Calculated values of band gaps follow for 7 crystals with the cubic perovskite structure. Method: WC. Program: Quantum ESPRESSO. Before these calculations, each structure was relaxed using PBE. Unlike the other columns, mean atomic mass follows from the formula alone.

| crystal | band gap (eV) | mean atomic mass (u) |
|---|---|---|
| PbSbO3 | 0.000 | 75.4 |
| SrNbO3 | 0.000 | 45.7 |
| VPbO3 | 0.000 | 61.2 |
| BaSnO3 | 0.229 | 60.8 |
| SrSnO3 | 0.797 | 50.9 |
| SnPbO3 | 0.848 | 74.8 |
| BaZrO3 | 3.080 | 55.3 |

No clear pattern links the band gap to the mean atomic mass among these crystals.